Below you will find 13 point defects in crystals that contain aluminium, each with its change in volume per atom, substitution energy and distance to the site's neighbours. These numbers were calculated, not measured: the method is r2SCAN, and the program is the unnamed code.

```
crystal      crystal structure                      defect  change in volume (%)  substitution energy (eV)  mean distance to neighbours (Å)
AlGaAsN                   Pmm2  Si-doped, cell of 32 atoms                  4.42                       1.6                            2.468
MnAl12                    Im-3  Pb-doped, cell of 26 atoms                  3.39                       1.6                            2.907
AlN                zinc blende   S-doped, cell of 54 atoms                  2.30                       3.9                            2.201
AlAgO2                P6_3/mmc  Pb-doped, cell of 32 atoms                  1.91                       0.6                            2.301
ZnAl2O4                 spinel  As-doped, cell of 56 atoms                  1.80                       7.5                            2.115
GaAlP2                     R3m  In-doped, cell of 28 atoms                  1.51                       0.5                            2.554
Al5Cu3Ru2               P4/mmm  Sn-doped, cell of 40 atoms                  1.33                       1.5                            2.806
Al6CoRh2Ru3               Cmmm  Ir-doped, cell of 48 atoms                  0.57                      -1.3                            2.595
AlRh                 CsCl type  Pt-doped, cell of 32 atoms                  0.54                       0.5                            2.615
AlPt3                   I4/mcm  Au-doped, cell of 32 atoms                  0.50                       0.6                            2.794
Zr3AlIn2                P4/mmm  Zn-doped, cell of 24 atoms                 -0.30                       0.5                            3.005
ScAl2              cubic Laves  Zr-doped, cell of 24 atoms                 -0.38                      -0.2                            3.153
Ti5Al2C3                  R-3m  Si-doped, cell of 40 atoms                 -0.82                      -0.3                            2.945
```

The change in volume per atom runs from -0.82 % for Si-doped Ti5Al2C3 up to 4.42 % for Si-doped AlGaAsN. As a general tendency, the substitution energy is higher where the change in volume per atom is larger.

The trend is not followed by Ir-doped Al6CoRh2Ru3 and Zn-doped Zr3AlIn2. The change in volume per atom of Ir-doped Al6CoRh2Ru3 is larger (0.57 %, against -0.30 % for Zn-doped Zr3AlIn2), while the substitution energy of Ir-doped Al6CoRh2Ru3, at -1.3 eV, is lower than the 0.5 eV of Zn-doped Zr3AlIn2. A further exception shows up when we compare Si-doped AlGaAsN with As-doped ZnAl2O4. Even though Si-doped AlGaAsN has the larger change in volume per atom of the two (4.42 % versus 1.80 %), the substitution energy of Si-doped AlGaAsN is lower, with 1.6 eV while As-doped ZnAl2O4 reaches 7.5 eV. The defects are neutral. Their energies assume that atoms are exchanged with the pure elements.